**Calculated values of volume per atom, formation energy and maximum atomic spin moment, crystals that contain cadmium**

For 9 crystals that contain cadmium, the volume per atom, formation energy and maximum atomic spin moment were calculated with PBE in VASP 6.6.1. The results are given below. No calculation is needed for the mean atomic mass, which is fixed by the formula.

| crystal | structure | volume per atom (Å³) | formation energy (eV/atom) | max. spin moment of an atom (μB) | mean atomic mass (u) |
|---|---|---|---|---|---|
| MnCdTe2 | R-3m | 26.5 | -0.177 | 4.10 | 106 |
| CdCo6P4 | P-6m2 | 11.6 | -0.483 | 0.00 | 54 |
| MnCdO3 | I4/mcm | 10.6 | -1.355 | 2.59 | 43 |
| La6Mg16CrCd6 | Fm-3m | 25.4 | -0.163 | 3.66 | 67 |
| Mn2Cd2Sn | P-4 | 20.9 | 0.389 | 3.63 | 91 |
| Cd3CoCu3Ag | P4mm | 15.9 | 0.160 | 1.42 | 87 |
| CdCuC2O6 | R-3 | 10.8 | -1.178 | 0.61 | 30 |
| CdCuGe2O6 | R3 | 11.0 | -1.249 | 0.60 | 42 |
| Al4Cd15Fe | R3 | 21.2 | 0.108 | 1.82 | 92 |

MnCdTe2 shows the largest volume per atom in the table (26.5 Å³). The smallest volume per atom belongs to MnCdO3 (10.6 Å³). The volume per atom mostly increases along with the mean atomic mass, with some exceptions. One exception is Mn2Cd2Sn compared with La6Mg16CrCd6. Its mean atomic mass of 91 u exceeds the 67 u of La6Mg16CrCd6, while its volume per atom of 20.9 Å³ is smaller than the 25.4 Å³ of La6Mg16CrCd6.